For 10 aluminium-doped crystals, we calculated the substitution energy and maximum gap near the Fermi level with PBEsol, using GPAW 26.7.0, and gathered the results in the table.

| crystal | crystal structure | defect | substitution energy (eV) | max. gap near the Fermi level (eV) |
|---|---|---|---|---|
| Mg2SiO4 | spinel | Al-doped, cell of 28 atoms | 2.420 | 4.8 |
| SiO2 | C2/c | Al-doped, cell of 24 atoms | 2.399 | 5.4 |
| HfSiC2 | P3m1 | Al-doped, cell of 36 atoms | 1.187 | 0.6 |
| Zn3SeS2 | R3 | Al-doped, cell of 24 atoms | 1.130 | 1.6 |
| MgZn5Se3S3 | P3m1 | Al-doped, cell of 36 atoms | 1.032 | 1.3 |
| SiGeO4 | Cmmm | Al-doped, cell of 24 atoms | 0.976 | 3.0 |
| SiGe | zinc blende | Al-doped, cell of 32 atoms | 0.353 | 0.4 |
| MgZnO2 | P3m1 | Al-doped, −1.5% biaxial strain in the (0001) plane, cell of 36 atoms | -0.098 | 1.6 |
| Si7Ge5N16 | P1 | Al-doped, cell of 28 atoms | -0.742 | 3.6 |
| Ge3N4 | Fd-3m | Al-doped, cell of 28 atoms | -0.783 | 2.1 |

There is no clear trend linking maximum gap near the Fermi level and substitution energy among these crystals. Averaged over the 4 crystals that contain germanium, the substitution energy is -0.049 eV. Averaged over all the others, it is 1.345 eV. For these defects, which are neutral, the energies are given for atoms exchanged with the pure elements.